Crystals of space group C2/m: net spin moment per atom and degree of spin polarisation near the Fermi level

Using PBEsol as implemented in Quantum ESPRESSO, the net spin moment per atom and degree of spin polarisation near the Fermi level of 7 crystals of space group C2/m were calculated. The results are shown below. The column for mean atomic mass needs no calculation, since it follows from the chemical formula.

| crystal | net moment per atom (μB) | degree of spin polarisation (%) | mean atomic mass (u) |
|---|---|---|---|
| Fe4Ni3Pt | 1.608 | 44.1 | 74.3 |
| Cr3Se4 | 1.369 | 23.2 | 67.4 |
| Ni5Pt | 0.596 | 76.4 | 81.4 |
| V3Te4 | 0.313 | 15.0 | 94.7 |
| Ca2ScRuO6 | 0.294 | 39.9 | 32.2 |
| Ta2Nb2CrN5 | 0.256 | 6.1 | 67.0 |
| CoIr2Ru3 | 0.128 | 2.6 | 124.4 |

Ni5Pt shows the highest degree of spin polarisation near the Fermi level in the table (76.4 %), while the lowest belongs to CoIr2Ru3 (2.6 %). Where the net spin moment per atom is larger, the degree of spin polarisation near the Fermi level is mostly higher as well. For Fe4Ni3Pt (net spin moment per atom 1.608 μB, degree of spin polarisation near the Fermi level 44.1 %) and Ni5Pt (net spin moment per atom 0.596 μB, degree of spin polarisation near the Fermi level 76.4 %), the tendency fails: the larger net spin moment per atom belongs to Fe4Ni3Pt, yet its degree of spin polarisation near the Fermi level is lower.